Mean nearest-neighbour distance, formation energy and density were calculated for 7 crystals that contain phosphorus with LDA in SIESTA and are collected below. Note on mean atomic mass: derived from the formula only.

| crystal | mean nearest-neighbour distance (Å) | formation energy (eV/atom) | density (g/cm³) | mean atomic mass (u) |
|---|---|---|---|---|
| Ga3SbAs2P2 (Cm) | 2.409 | −0.10 | 5.2 | 67.8 |
| In3AsP2 (Imm2) | 2.546 | −0.20 | 5.2 | 80.2 |
| Ga2In4As3P3 (Cm) | 2.467 | −0.23 | 5.1 | 76.4 |
| Ga5AsP4 (R3m) | 2.353 | −0.38 | 4.5 | 54.7 |
| Na2SbPN4 (I-4) | 1.884 | −0.60 | 4.2 | 31.8 |
| YSc3In2P3N3 (C2/m) | 2.200 | −1.07 | 4.8 | 49.0 |
| Y3Sb2P (Immm) | 2.888 | −1.38 | 5.8 | 90.2 |

Sorted by mean nearest-neighbour distance, the crystals fall in the same order as sorted by mean atomic mass. No exceptions. The largest mean nearest-neighbour distance belongs to Y3Sb2P (2.888 Å) and the smallest to Na2SbPN4 (1.884 Å).